## Calculated formation energy and maximum atomic spin moment of crystals of space group R-3c

This memo collects calculated formation energy and maximum atomic spin moment for 13 crystals of space group R-3c. The calculations were run with PBE+U in VASP.

| crystal | formation energy (eV/atom) | max. spin moment of an atom (μB) |
|---|---|---|
| Sr3YNiO6 | -2.85 | 1.50 |
| Sr3MnSnO6 | -2.69 | 4.59 |
| Ba3MnCrO6 | -2.64 | 4.28 |
| Ba3MnZnO6 | -2.54 | 3.15 |
| Cs3Gd2Br3Cl6 | -2.50 | 6.86 |
| Ca3FeRuO6 | -2.49 | 3.86 |
| Sr3FeRuO6 | -2.44 | 3.85 |
| Sr3InNiO6 | -2.41 | 1.48 |
| Ba3MnCoO6 | -2.40 | 4.19 |
| Sr3CoBiO6 | -2.39 | 0.00 |
| Ba3FeRuO6 | -2.37 | 3.83 |
| SrNi3O4 | -1.39 | 1.74 |
| GdAl7Ag3 | -0.20 | 6.93 |

- In this table, the maximum atomic spin moment and the formation energy show no clear relation to each other.
- The highest formation energy in the table belongs to GdAl7Ag3 (-0.20 eV/atom), and the lowest belongs to Sr3YNiO6 (-2.85 eV/atom).
- Two crystals with nearly equal maximum atomic spin moment are Cs3Gd2Br3Cl6 (6.86 μB) and GdAl7Ag3 (6.93 μB). Their formation energy still differs clearly: -2.50 eV/atom for Cs3Gd2Br3Cl6, -0.20 eV/atom for GdAl7Ag3.